**Band gap, mean nearest-neighbour distance and effective hole mass of crystals of four elements**

We ran r2SCAN calculations in VASP for 9 crystals of four elements. The table shows the resulting band gap, mean nearest-neighbour distance and effective hole mass.

<table>
<tr><th>crystal</th><th>band gap (eV)</th><th>mean nearest-neighbour distance (Å)</th><th>hole mass (mₑ)</th></tr>
<tr><td>TiMnAlPt (F-43m)</td><td>0.47</td><td>2.605</td><td>0.5</td></tr>
<tr><td>ZrSnPb2O6 (I4/m)</td><td>2.79</td><td>2.184</td><td>0.9</td></tr>
<tr><td>LaLuAl2O6 (P2_1/c)</td><td>3.85</td><td>1.856</td><td>1.5</td></tr>
<tr><td>Zn3HgTeSe3 (Cm)</td><td>0.86</td><td>2.512</td><td>0.2</td></tr>
<tr><td>ScAl3In2N6 (P3m1)</td><td>1.11</td><td>1.971</td><td>0.7</td></tr>
<tr><td>Sc2AlInN4 (P4mm)</td><td>0.60</td><td>2.128</td><td>0.6</td></tr>
<tr><td>Al2Ga5InAs8 (Cm)</td><td>1.09</td><td>2.461</td><td>0.2</td></tr>
<tr><td>Mg4Te2SeS (P3m1)</td><td>2.32</td><td>2.597</td><td>0.6</td></tr>
<tr><td>GaBiTeS2 (Imm2)</td><td>1.20</td><td>2.468</td><td>1.4</td></tr>
</table>

Where the band gap is larger, the effective hole mass is usually larger too. The trend fails for Al2Ga5InAs8 and Sc2AlInN4. Al2Ga5InAs8 has the larger band gap of the two, 1.09 eV against 0.60 eV. Still, its effective hole mass is smaller, at 0.2 mₑ against 0.6 mₑ. Of the crystals, 3 contain indium. Their mean band gap is 0.93 eV, against 1.92 eV for the others. Of all crystals here, LaLuAl2O6 has the largest band gap (3.85 eV) and TiMnAlPt the smallest band gap (0.47 eV).